The following 9 crystals of space group I-42d that contain fluorine were calculated with PBE+U. The program was VASP. The table shows their lattice parameter a and maximum atomic spin moment. Unlike the other columns, the mean atomic mass requires no calculation. The formula determines it.

| crystal | a (Å) | max. spin moment of an atom (μB) | mean atomic mass (u) |
|---|---|---|---|
| MnBi2F12 | 8.157 | 4.7 | 46.7 |
| MnIr2F12 | 7.776 | 4.7 | 44.5 |
| FeSb2F12 | 7.883 | 3.8 | 35.2 |
| FeAs2F12 | 7.595 | 3.8 | 28.9 |
| MnAs2F12 | 7.666 | 4.7 | 28.9 |
| MnCr2F12 | 7.670 | 4.6 | 25.8 |
| MgV2F12 | 7.555 | 0.0 | 23.6 |
| NiP2F12 | 7.156 | 1.9 | 23.2 |
| FeP2F12 | 7.382 | 3.8 | 23.1 |

On the whole, the mean atomic mass is higher where the lattice parameter a is larger. This is a tendency, not a law. MnCr2F12 is an exception. Its lattice parameter a is larger than that of FeAs2F12 (7.670 Å against 7.595 Å). Yet its mean atomic mass, 25.8 u, is lower than that of FeAs2F12, 28.9 u.

We may divide the table into two groups. The 4 crystals that contain manganese have a mean lattice parameter a of 7.817 Å. The others have one of 7.514 Å. A single element changes in the series FeP2F12 7.382 Å, FeAs2F12 7.595 Å, FeSb2F12 7.883 Å, each time to the one below it. The lattice parameter a goes up each time.